### The density of states near the Fermi level and Fermi velocity of crystals that contain silver

Using VASP at the HSE06 level, the density of states near the Fermi level and Fermi velocity were worked out for 6 crystals that contain silver, as the table shows. The structures used here had first been relaxed with r2SCAN. The average atomic mass came from the formula alone, not from the calculations.

| crystal | mean atomic mass (u) | DOS within 0.2 eV of the Fermi level (states/eV per atom) | mean Fermi velocity (×10⁵ m/s) |
|---|---|---|---|
| Ag3Sn (Fm-3m) | 110.58 | 0.2 | 14.75 |
| Cu3Ag (C2/m) | 74.63 | 0.2 | 13.56 |
| CuAg (R-3m) | 85.71 | 0.2 | 15.36 |
| Ag3Sn (Imm2) | 110.58 | 0.2 | 11.13 |
| InAg3 (Cu3Au type) | 109.61 | 0.2 | 14.62 |
| AgPt (CsCl type) | 151.48 | 0.4 | 7.81 |

At one end of the range was CuAg, with a Fermi velocity of 15.36 ×10⁵ m/s. At the other was AgPt, with 7.81 ×10⁵ m/s. Where the Fermi velocity was higher, the density of states near the Fermi level was usually lower.